The table lists 7 crystals that contain magnesium with their density, mean nearest-neighbour distance and maximum zone-centre phonon frequency without LO shift, calculated with SevenNet-0 in SevenNet. The mean atomic mass is not a result of the calculations. It follows from the formula.

\begin{tabular}{lrrrrr}
\hline
crystal & structure & mean atomic mass (u) & density (g/cm³) & mean nearest-neighbour distance (Å) & max. phonon at Γ, no LO shift (cm⁻¹) \\
\hline
MgHgTeSe & P3m1 & 107.87 & 5.54 & 2.676 & 261.7 \\
MgZn4Hg3S8 & Pm & 71.50 & 5.16 & 2.416 & 328.0 \\
Mg3HgSe2S2 & P3m1 & 61.95 & 3.95 & 2.522 & 330.3 \\
Mg2Cd3SeS4 & R3m & 59.31 & 3.83 & 2.522 & 335.2 \\
Mg4Zn4Se3S5 & R3m & 47.25 & 3.42 & 2.423 & 339.8 \\
Mg3SO2 & P-3m1 & 22.83 & 3.11 & 2.260 & 487.4 \\
Mg2OsH6 & Fm-3m & 27.21 & 5.45 & 1.843 & 2499.0 \\
\hline
\end{tabular}

Crystals with a higher maximum zone-centre phonon frequency without LO shift mostly have a lower mean atomic mass. For Mg2OsH6 and Mg3SO2, the maximum zone-centre phonon frequency without LO shift is 2499.0 cm⁻¹ and 487.4 cm⁻¹, and the mean atomic mass is 27.21 u and 22.83 u. Here the crystal with the higher maximum zone-centre phonon frequency without LO shift has the higher mean atomic mass, against the tendency. Averaged over the 4 crystals that contain selenium, the maximum zone-centre phonon frequency without LO shift is 316.8 cm⁻¹. For the remaining crystals the mean is 1104.8 cm⁻¹.